### Point defects in crystals that contain oxygen compared by maximum atomic spin moment and gap between filled and empty levels

Using VASP 6.6.1 and HSE06, I worked out the maximum atomic spin moment and gap between filled and empty levels of 7 point defects in crystals that contain oxygen. The results are gathered in the table. The geometries were relaxed beforehand, using PBEsol.

| crystal | crystal structure | defect | max. spin moment of an atom (μB) | gap between filled and empty levels (eV) |
|---|---|---|---|---|
| Li2BeSiO4 | C222_1 | 12.5% F | 0.278 | 2.2 |
| K2V2MnO7 | P-42_1m | Ti-doped, cell of 24 atoms | 4.398 | 1.6 |
| LaAlO3 | R-3c | Ta-doped, cell of 40 atoms | 1.395 | 1.4 |
| Ni2SiO4 | spinel | Sb-doped, cell of 28 atoms | 1.698 | 0.7 |
| ZnO | I4/mmm | 25% Fe, −0.8% biaxial strain in the (001) plane | 3.683 | 0.6 |
| MgNiO3 | R-3 | Mg-on-Ni antisite, cell of 40 atoms | 0.422 | 0.4 |
| SrTiO3 | cubic perovskite | 12.5% Ce | 0.973 | 0.0 |

Here the gap between filled and empty levels and the maximum atomic spin moment appear to go their own ways. The gaps between filled and empty levels range from 0.0 eV for SrTiO3 with 12.5% Ce up to 2.2 eV for Li2BeSiO4 with 12.5% F.